A table of electron affinity, band gap and ionisation energy for films that contain tellurium

Using LDA in GPAW, we obtained the electron affinity, band gap and ionisation energy of 11 films that contain tellurium. The table shows them. We used structures relaxed with PBEsol.

```
crystal           crystal structure                     film  electron affinity (eV)  band gap (eV)  ionisation energy (eV)
RhAsTe(001)                   P2_13                    6.2 Å                    4.76          0.298                    5.06
AlAuTe2(11-20)                 P3m1                    6.6 Å                    4.65          0.540                    5.19
MnTe(11-20)                wurtzite                    4.4 Å                    4.54          0.278                    4.82
TlBiTeSe(11-20)                 R3m                    6.5 Å                    4.43          0.217                    4.65
Ge2SnPb3Te6(110)                  –  10 Å, Ge at the surface                    4.42          0.381                    4.80
ZnGa2TeS3(101)                    –   9 Å, Te at the surface                    4.20          1.419                    5.61
HgCdTe2(11-20)                 P3m1                    6.9 Å                    4.15          1.357                    5.50
Ge5Te2Se2S(010)                  Cm                    4.0 Å                    4.12          0.903                    5.03
GeSnTe2(11-20)                 C2/m                    4.3 Å                    3.93          0.564                    4.50
ZnCdTe2(11-20)                  R3m                    8.9 Å                    3.89          1.562                    5.45
Zn2TeSe(11-20)                 P3m1                    6.2 Å                    3.76          2.087                    5.84
```

The electron affinity ranges from 3.76 eV for Zn2TeSe(11-20) to 4.76 eV for RhAsTe(001). Electron affinity and band gap mostly run in opposite directions. A larger electron affinity usually comes with a smaller band gap. Compare ZnGa2TeS3(101) with GeSnTe2(11-20). The electron affinity of ZnGa2TeS3(101) is larger, at 4.20 eV against 3.93 eV. But its band gap is larger, at 1.419 eV against 0.564 eV. The mean electron affinity is 3.95 eV among the 3 crystals that contain zinc and 4.38 eV among the remaining ones.